Listed below are the density of states near the Fermi level, volume per atom, density and formation energy of 9 crystals that contain nickel, as calculated with PBEsol using GPAW.

\begin{tabular}{lrrrr}
\hline
crystal & DOS within 0.2 eV of the Fermi level (states/eV per atom) & volume per atom (Å³) & density (g/cm³) & formation energy (eV/atom) \\
\hline
NiAu4 (Im-3m) & 0.70 & 18.72 & 15.02 & 0.35 \\
NiAuPd2Ge2 (P-6m2) & 0.53 & 14.70 & 11.56 & -0.18 \\
ZrNi4Pd (F-43m) & 1.04 & 12.52 & 9.56 & -0.47 \\
NiCu2 (Immm) & 0.58 & 11.03 & 9.33 & 0.02 \\
Al5Ni4Pt (P4/mmm) & 0.41 & 12.30 & 7.63 & -0.72 \\
CaHfNi4Si4 (C2/m) & 0.62 & 14.03 & 6.70 & -0.74 \\
Ni3Si5Bi (P3m1) & 0.25 & 15.11 & 6.42 & -0.31 \\
Ni3Si5As (P3m1) & 0.24 & 13.74 & 5.26 & -0.36 \\
Al6NiCu2 (P-3m1) & 0.33 & 15.48 & 4.14 & -0.28 \\
\hline
\end{tabular}

- Of the crystals listed, ZrNi4Pd has the highest density of states near the Fermi level (1.04 states/eV per atom) and Ni3Si5As the lowest density of states near the Fermi level (0.24 states/eV per atom).
- Where the density is higher, the density of states near the Fermi level is mostly higher too.
- This trend is not followed by NiAuPd2Ge2 and CaHfNi4Si4. For NiAuPd2Ge2, the density is 11.56 g/cm³ and the density of states near the Fermi level is 0.53 states/eV per atom, while for CaHfNi4Si4 they are 6.70 g/cm³ and 0.62 states/eV per atom. Thus the density of NiAuPd2Ge2 is higher, but its density of states near the Fermi level is lower.
- The 3 crystals that contain silicon have a mean density of states near the Fermi level of 0.37 states/eV per atom, whereas the mean for the remaining crystals is 0.60 states/eV per atom.